### Electron affinity, layer spacing and minimum direct gap of sheets that contain hafnium

Calculations with LDA in SIESTA give the electron affinity, layer spacing and minimum direct gap shown here. The set holds 9 sheets that contain hafnium.

```json
[
  {"crystal": "HfS2", "form": "4 layers", "electron affinity (eV)": 5.551, "layer spacing (Å)": 5.644, "minimum direct gap (eV)": 1.66},
  {"crystal": "HfSe2", "form": "2 layers", "electron affinity (eV)": 5.248, "layer spacing (Å)": 5.963, "minimum direct gap (eV)": 1.30},
  {"crystal": "HfS3", "form": "2 layers", "electron affinity (eV)": 5.099, "layer spacing (Å)": 8.662, "minimum direct gap (eV)": 0.85},
  {"crystal": "Zr2HfSe6", "form": "2 layers", "electron affinity (eV)": 5.471, "layer spacing (Å)": 5.990, "minimum direct gap (eV)": 1.08},
  {"crystal": "HfIN", "form": "2 layers", "electron affinity (eV)": 4.296, "layer spacing (Å)": 10.318, "minimum direct gap (eV)": 2.06},
  {"crystal": "HfSnO3", "form": "2 layers", "electron affinity (eV)": 2.690, "layer spacing (Å)": 6.397, "minimum direct gap (eV)": 3.20},
  {"crystal": "HfBrN", "form": "3 layers", "electron affinity (eV)": 4.427, "layer spacing (Å)": 9.586, "minimum direct gap (eV)": 2.31},
  {"crystal": "ZrHfSe4", "form": "2 layers", "electron affinity (eV)": 5.389, "layer spacing (Å)": 5.946, "minimum direct gap (eV)": 0.25},
  {"crystal": "ZrHfS4", "form": "4 layers", "electron affinity (eV)": 5.639, "layer spacing (Å)": 5.638, "minimum direct gap (eV)": 0.75}
]
```

Layer spacing and electron affinity tend to move in opposite directions. Where the layer spacing is larger, the electron affinity is mostly smaller. HfBrN goes against this. Its layer spacing is larger than that of HfSnO3, 9.586 Å against 6.397 Å. Yet its electron affinity is larger: 4.427 eV against 2.690 eV. Of all the crystals here, ZrHfS4 has the largest electron affinity. Its value is 5.639 eV. The smallest electron affinity is that of HfSnO3, 2.690 eV.